# Memo on distance to the site's neighbours and change in volume per atom of point defects in crystals that contain arsenic

Below are the distance to the site's neighbours and change in volume per atom for 13 point defects in crystals that contain arsenic. All values come from LDA calculations that I ran in CP2K 2026.2.

| crystal | crystal structure | defect | mean distance to neighbours (Å) | change in volume (%) |
|---|---|---|---|---|
| Al2InAsP2 | Cm | 12.5% Se | 2.59 | 1.30 |
| Ga6SbAs5 | P3m1 | In-doped, cell of 36 atoms | 2.59 | 1.22 |
| In2AsP | P3m1 | Ge-doped, cell of 36 atoms | 2.57 | 0.40 |
| Ga4As3N | Cm | 8.33% Ge | 2.42 | -0.12 |
| Al2Ga3As2P3 | R3m | Si-doped, cell of 30 atoms | 2.36 | -0.26 |
| GaIn2As3 | I-4m2 | 10% Cd | 2.58 | -0.40 |
| ZrAs | P6_3/mmc | 6.25% P | 2.54 | -0.56 |
| In3As2P | Imm2 | 6.67% Ge | 2.46 | -0.61 |
| Al2GaAs3 | Immm | 25% Si | 2.56 | -0.69 |
| Al3BiSbAs | P3m1 | Zn-doped, cell of 24 atoms | 2.54 | -0.80 |
| Al2InSbAs2 | P3m1 | 25% Se | 2.64 | -1.37 |
| GaIn2Sb2As | Imm2 | 25% Cd | 2.72 | -1.39 |
| In5As2P3 | I-4m2 | 10% Si | 2.33 | -2.27 |

GaIn2Sb2As with 25% Cd has the largest distance to the site's neighbours in the table, at 2.72 Å, and In5As2P3 with 10% Si the smallest distance to the site's neighbours, at 2.33 Å. Change in volume per atom and distance to the site's neighbours do not appear to be related in any obvious way here. Taking only the 4 crystals that contain antimony, I get a mean distance to the site's neighbours of 2.62 Å, compared with 2.49 Å for all other entries.